### The densities of crystals that contain oxygen

Using the unnamed code and the PBE method, we computed the densities for 11 crystals that contain oxygen, and the table gathers them in one place. The mean atomic mass in the table is not a result of the calculations. It follows directly from the chemical formula.

```
crystal  structure  mean atomic mass (u)  density (g/cm³)
Al3O2         R-3m                    23              2.6
Al4O          Cmmm                    25              2.6
AlBO2       P4/mmm                    17              3.2
ZnO             P1                    41              5.0
MnO2          Pnnm                    29              5.1
KNbO2        P-3m1                    41              5.2
Sn2TeO2       Cmmm                    79              5.5
TiSn2O6       C2/m                    42              5.6
Sb4O        I4/mmm                   101              6.1
Cd4SnO2      P-3m1                    86              6.6
Cd3O2        P-3m1                    74              7.8
```

Crystals with a higher density tend to have a higher mean atomic mass as well. The tendency does not hold everywhere. Compared with Sb4O, Cd3O2 has a higher density (7.8 g/cm³ against 6.1 g/cm³) but a lower mean atomic mass (74 u against 101 u). Why is Sb4O less dense than Cd3O2 despite its heavier atoms? The difference in volume per atom, 27.5 Å³ against 15.7 Å³, accounts for it fully. If we separate the 3 crystals that contain aluminium from the rest, the mean density comes to 2.8 g/cm³ for that group and 5.9 g/cm³ for the others.